**Density of states near the Fermi level and distance to the site's neighbours for a set of point defects in crystals that contain tellurium**

The table lists the density of states near the Fermi level and distance to the site's neighbours of 8 point defects in crystals that contain tellurium, calculated with PBEsol in the unnamed code.

```
crystal     crystal structure                             defect  DOS within 0.4 eV of the Fermi level (states/eV per atom)  mean distance to neighbours (Å)
PtTeSe                     Cm         Br-doped, cell of 27 atoms                                                       0.38                            2.691
TiPtTe2Se2                  –  Bi-doped, sheet, cell of 24 atoms                                                       0.41                            2.938
InTe                rock salt         Bi-doped, cell of 32 atoms                                                       0.44                            3.127
TlCu2Te2               I4/mmm                             25% Ni                                                       0.44                            2.627
AlAgTe2                    Pm         Pt-doped, cell of 32 atoms                                                       0.45                            2.604
PdTe2               CdI2 type                            5.56% I                                                       0.49                            2.766
Ge2Te3                      –                      25% Al, sheet                                                       0.50                            2.565
Zr5Te4                   I4/m                           6.67% Ta                                                       0.58                            3.075
```

At 0.58 states/eV per atom, the density of states near the Fermi level of Zr5Te4 with 6.67% Ta is the highest in the set. That of Br-doped PtTeSe, 0.38 states/eV per atom, is the lowest. Sorting by the density of states near the Fermi level does not bring the distance to the site's neighbours into any recognizable order.